### Computed maximum atomic spin moment and gap between filled and empty levels for point defects in crystals that contain zinc

The following table gives calculated maximum atomic spin moment and gap between filled and empty levels for 6 point defects in crystals that contain zinc. The calculations used HSE06 and were carried out in VASP.

| crystal | crystal structure | defect | max. spin moment of an atom (μB) | gap between filled and empty levels (eV) |
|---|---|---|---|---|
| ZnAg2SiS4 | Pc | In-doped, cell of 32 atoms | 0.29 | 0.511 |
| ZnSiO3 | R3m | 4.76% N | 0.59 | 2.829 |
| ZnS | zinc blende | 12.5% Rh | 1.94 | 1.445 |
| ZrZnN2 | P3m1 | Ge-doped, cell of 36 atoms | 0.31 | 0.957 |
| MgZnSe2 | Cm | Ni-doped, +0.8% biaxial strain in the (10-10) plane, cell of 32 atoms | 1.62 | 1.959 |
| MgZnO2 | I-42d | 25% Li, +0.75% biaxial strain in the (001) plane | 0.23 | 0.000 |

In most rows, a larger maximum atomic spin moment is paired with a larger gap between filled and empty levels. Treat this as a tendency, not a rule. When ZnS with 12.5% Rh and ZnSiO3 with 4.76% N are compared, the tendency is reversed: ZnS with 12.5% Rh has the larger maximum atomic spin moment, 1.94 μB against 0.59 μB, yet its gap between filled and empty levels is smaller, 1.445 eV against 2.829 eV. Of the crystals listed, ZnS with 12.5% Rh has the largest maximum atomic spin moment (1.94 μB) and MgZnO2 with 25% Li has the smallest maximum atomic spin moment (0.23 μB).